Results for point defects in crystals that contain nitrogen: outward shift of the neighbours, maximum atomic spin moment and maximum shift of a host atom

Using PBE in VASP, we computed the outward shift of the neighbours, maximum atomic spin moment and maximum shift of a host atom of 12 point defects in crystals that contain nitrogen. The table summarizes these results.

```
crystal,crystal structure,defect,mean outward shift of neighbours (Å),max. spin moment of an atom (μB),max. shift of a host atom (Å)
Al3Ga2InN6,P3m1,"Al vacancy (site 3 of 3), cell of 35 atoms",0.302,0.5,0.3
Ga4InN5,R3m,"Ga vacancy (site 4 of 4), cell of 29 atoms",0.262,0.5,0.3
Hf3Si3N8,R3,"N vacancy (next to 3 Si), cell of 27 atoms",0.040,0.1,0.2
Al5GaN6,R3,"Al vacancy (site 3 of 3), cell of 47 atoms",0.199,0.4,0.2
Si3N4,I-43d,"N vacancy, cell of 27 atoms",-0.053,0.1,0.1
Al6PN5,Cm,"Al vacancy (site 1 of 6), cell of 35 atoms",0.034,0.4,2.5
ScN,zinc blende,"Sc vacancy, cell of 31 atoms",0.350,0.4,0.4
AgNO3,R3c,"N vacancy, cell of 39 atoms",-0.355,0.3,1.3
GaAlN2,P-4m2,"Ga vacancy, cell of 31 atoms",0.178,0.4,0.2
GaInN2,P3m1,"Ga vacancy (site 2 of 2), cell of 31 atoms",0.276,0.5,0.3
GaN,wurtzite,"Ga vacancy, cell of 35 atoms",0.203,0.4,0.2
Ga2InN3,P3m1,"Ga vacancy (site 1 of 4), cell of 35 atoms",0.330,0.5,0.4
```

In most cases, the crystals with a larger maximum atomic spin moment also have a larger outward shift of the neighbours. The trend does not hold for the Ga vacancy in Ga4InN5 and the Sc vacancy in ScN. The Ga vacancy in Ga4InN5 has a maximum atomic spin moment of 0.5 μB, which is larger than the 0.4 μB of the Sc vacancy in ScN. Its outward shift of the neighbours of 0.262 Å is still smaller than the 0.350 Å of the Sc vacancy in ScN.